**Calculated maximum gap near the Fermi level, change in volume per atom and distance to the site's neighbours of oxygen-doped crystals that contain nitrogen**

For 7 oxygen-doped crystals that contain nitrogen, the table gives the maximum gap near the Fermi level, change in volume per atom and distance to the site's neighbours, all calculated in GPAW 26.7.0 at the LDA level.

```
crystal,crystal structure,defect,max. gap near the Fermi level (eV),change in volume (%),mean distance to neighbours (Å)
Si5GeN8,Pm,"O-doped, cell of 42 atoms",3.9,0.65,1.79
MgGeN2,Pna2_1,"O-doped, cell of 32 atoms",2.6,1.28,2.00
Si3N4,I-43d,"O-doped, cell of 28 atoms",3.7,0.62,1.81
Ge3N4,P31c,"O-doped, cell of 28 atoms",1.9,1.99,1.91
Ge5SnN8,R-3m,"O-doped, cell of 28 atoms",0.8,1.62,2.08
GaN,zinc blende,"O-doped, cell of 32 atoms",1.6,1.12,2.02
Si9Ge3N16,P1,"O-doped, cell of 28 atoms",3.2,1.30,1.82
```

There is a general tendency here: the distance to the site's neighbours is mostly smaller where the maximum gap near the Fermi level is larger. Not every pair fits. The maximum gap near the Fermi level of O-doped MgGeN2 is larger than that of O-doped Ge3N4 (2.6 eV against 1.9 eV), and still the distance to the site's neighbours of O-doped MgGeN2 is larger (2.00 Å against 1.91 Å). On average, the distance to the site's neighbours is 1.81 Å for the 3 crystals that contain silicon and 2.00 Å for the rest.